On the mean nearest-neighbour distance and density of crystals of space group R-3m that contain selenium

Calculations with r2SCAN+D4 in VASP 6.6.1 gave the mean nearest-neighbour distance and density of 10 crystals of space group R-3m that contain selenium, which are collected in the table below.

```
crystal,mean nearest-neighbour distance (Å),density (g/cm³)
Bi2Se3,2.898,7.449
NaInSe2,2.824,5.180
Bi3Se4,2.904,7.631
Bi2Te2Se,3.054,7.509
InAgSe2,2.795,7.102
Sb2TeSe2,2.877,6.056
K4SeS,3.221,2.086
LiInSe2,2.766,5.436
Sb2Se3,2.831,5.854
Sb2Te2Se,2.986,6.162
```

No crystal in the table exceeded K4SeS in mean nearest-neighbour distance (3.221 Å), and none fell below LiInSe2 (2.766 Å). Within this table, the density showed no consistent dependence on the mean nearest-neighbour distance.